For 13 crystals that contain magnesium, the band gaps were calculated with LDA, using GPAW, and are collected in the following table. The crystal structures had been relaxed with PBE before these calculations were made. The mean atomic mass in the table was not calculated but follows from the formula of each crystal.

| crystal | structure | mean atomic mass (u) | band gap (eV) |
|---|---|---|---|
| MgF2 | Imma | 20.77 | 6.1 |
| MgPd2PtN3F3 | Pm | 53.12 | 0.0 |
| MgTa2O6 | P4_2/mnm | 53.58 | 2.7 |
| LiMgAlF6 | P-31c | 19.14 | 7.3 |
| Li2MgGe2Pb | R3m | 65.11 | 0.0 |
| MgMn6Ga3As3 | P-6m2 | 60.61 | 0.0 |
| Mg3Au | P6_3/mmc | 67.47 | 0.0 |
| Mg2HfTiO6 | P4mm | 37.10 | 2.8 |
| MgSi2SnO7 | C2 | 28.29 | 3.2 |
| Mg2ZrTiO6 | P4/mmm | 28.37 | 1.0 |
| Y4MgScRu2 | R-3m | 78.38 | 0.0 |
| MgSn3 | P6_3/mmc | 95.11 | 0.0 |
| LaMgAlO4 | I4mm | 36.31 | 2.1 |

- The 3 crystals that contain fluorine have a mean band gap of 4.5 eV, and the others one of 1.2 eV.
- Where the mean atomic mass is higher, the band gap is mostly smaller.
- Against this tendency, MgTa2O6 has a higher mean atomic mass than Mg2ZrTiO6 (53.58 u against 28.37 u) and still a larger band gap (2.7 eV against 1.0 eV).

As is usual for LDA, the calculated band gaps are expected to be smaller than measured ones.